# Calculated minimum direct gaps of crystals that contain bromine

The minimum direct gaps of 9 crystals that contain bromine were computed at the SCAN level with VASP 6.6.1. The table below gives the results. Structure relaxation had been done earlier with PBE+D3(BJ). The mean atomic mass in the table was not a calculated result but followed from the formula.

```
crystal           mean atomic mass (u)  minimum direct gap (eV)
Zr2BrN2Cl (R3m)                  54.30                      2.4
LaNbBr2N2 (Pmm2)                 69.94                      1.1
GaCuBr4 (C2/m)                   75.48                      0.6
SbSBr (Pnma)                     77.91                      2.0
Sn2BrN (Pmn2_1)                  82.83                      0.6
InCuBr4 (C2/m)                   83.00                      0.7
SbBr3 (C2/m)                     90.37                      2.4
AgSbBr4 (P2/m)                   91.54                      1.6
CdHg3Br8 (P-42m)                112.78                      1.8
```

The 3 crystals that contain antimony had a mean minimum direct gap of 2.0 eV. The others had a mean of 1.2 eV. In this set, the mean atomic mass did not follow the minimum direct gap in any clear way.